### Minimum direct gaps of crystals that contain sulfur

Take 10 crystals that contain sulfur. Their minimum direct gaps were worked out with HSE06+D3(BJ) in the unnamed plane-wave code, and that is what the table shows. Before any of this, the structures had been relaxed with a different method, PBEsol. Keep in mind that the mean atomic mass is fixed by the formula and isn't calculated.

| crystal | structure | mean atomic mass (u) | minimum direct gap (eV) |
|---|---|---|---|
| Hg6SeS5 | P-4m2 | 120.23 | 0.3 |
| ReTeS | F-43m | 115.29 | 1.2 |
| Cd4HgS5 | Imm2 | 81.05 | 1.8 |
| Cd6SeS5 | P-4m2 | 76.14 | 2.0 |
| InS | Pnnm | 73.44 | 2.3 |
| Zn6SeS5 | P-4m2 | 52.63 | 3.2 |
| TiCdCu2S4 | I-42m | 51.95 | 1.9 |
| Zn2GaCuS4 | I-42m | 49.03 | 2.7 |
| Sr2MgB2S6 | C2/m | 37.59 | 2.7 |
| ZnBeS2 | R3m | 34.63 | 4.6 |

If you run down the column, ZnBeS2 has the largest minimum direct gap at 4.6 eV, and Hg6SeS5 has the smallest at 0.3 eV. Looking across the table, a larger minimum direct gap tends to come with a lower mean atomic mass. Compare InS with TiCdCu2S4. The minimum direct gap is larger for InS (2.3 eV against 1.9 eV), but the mean atomic mass of InS is higher (73.44 u against 51.95 u). The mean minimum direct gap is 3.5 eV for the 3 crystals that contain zinc and 1.7 eV for all the rest.